## Crystals that contain lead and their calculated elastic constant C44 and minimum optical phonon frequency

Using the unnamed code at the r2SCAN level, the elastic constant C44 and minimum optical phonon frequency were computed for 19 crystals that contain lead, and the table below reports them.

```
crystal,structure,C44 (GPa),min. optical phonon at Γ (cm⁻¹)
LaScPb,I4/mmm,20,55.0
SrGe2PbO6,P4/mmm,160,59.8
CdPbAs2,I-42d,29,37.7
Ba2TiPbO6,P4/mmm,91,-310.2
ThPb3,Cu3Au type,28,67.7
HfTiPb2O6,P4mm,34,41.8
SnPbO3,cubic perovskite,88,-108.4
Lu3PbS4,Pm-3m,25,34.4
Pb6TeSe5,P3m1,11,19.4
OsPb,P2_13,56,46.8
Cs2GePbI6,Fm-3m,6,-28.8
SrSn2PbO6,P4/mmm,90,-82.6
PbF2,fluorite,23,104.7
GePb4C3,P-43m,46,58.2
CaSn2PbO6,P4/mmm,82,-121.8
GeSnPb4,P3m1,14,19.2
GePb2C,P-4m2,31,46.6
PbZrO3,cubic perovskite,70,-134.7
TaPbS2,P6_3/mmc,8,15.1
```

Sorting the table by minimum optical phonon frequency does not bring the elastic constant C44 into any recognisable order. If the crystals that contain oxygen are taken separately, their 7 values of elastic constant C44 average 88 GPa, whereas the others average 25 GPa. The phonon frequencies are tabulated with imaginary values shown as negative, and a structure with any such value is not stable in the form that was calculated.